Sheets that contain selenium: calculated layer spacing, ionisation energy and electron affinity

The table lists the layer spacing, ionisation energy and electron affinity of 6 sheets that contain selenium. We calculate all values with LDA in SIESTA 5.4.2.

| crystal | form | layer spacing (Å) | ionisation energy (eV) | electron affinity (eV) |
|---|---|---|---|---|
| MoSe2 | 5 layers | 6.4200 | 5.33 | 4.5 |
| Y2Se3 | 2 layers | 9.4041 | 6.72 | 5.0 |
| As2Se3 | 2 layers | 9.0364 | 5.41 | 5.0 |
| HfSe2 | 2 layers | 5.9633 | 5.56 | 5.2 |
| SnSeS | 2 layers | 5.7231 | 6.22 | 5.5 |
| TiSnSe4 | 2 layers | 5.9254 | 5.79 | 5.7 |

The table spans layer spacing values between 5.7231 Å, for SnSeS, and 9.4041 Å, for Y2Se3. The layer spacing and the electron affinity run in opposite directions: where the layer spacing is larger, the electron affinity is usually smaller. One exception is Y2Se3: its layer spacing is larger than that of MoSe2 (9.4041 Å against 6.4200 Å), yet its electron affinity is larger (5.0 eV against 4.5 eV).